Values of band gaps in a set of crystals of space group R3m that contain oxygen

The table lists the band gaps of 6 crystals of space group R3m that contain oxygen, calculated with PBE in SIESTA. The structures had been relaxed with r2SCAN before these calculations. The mean atomic mass is not a calculated result but follows from the chemical formula.

| crystal | band gap (eV) | mean atomic mass (u) |
|---|---|---|
| Sc2O3 | 2.95 | 27.58 |
| KNO3 | 2.93 | 20.22 |
| Zn3AlInO6 | 1.57 | 39.45 |
| Al2O3 | 4.34 | 20.39 |
| ScZn3InO6 | 1.53 | 41.08 |
| ZrHf2TiO8 | 1.98 | 52.01 |

The band gap is usually smaller where the mean atomic mass is higher. Exceptions exist. One is Sc2O3, whose mean atomic mass of 27.58 u is higher than the 20.22 u of KNO3, while its band gap of 2.95 eV is larger than the 2.93 eV of KNO3. The mean atomic mass of KNO3 (20.22 u) is close to that of Al2O3 (20.39 u), yet their band gap values differ clearly (2.93 eV and 4.34 eV).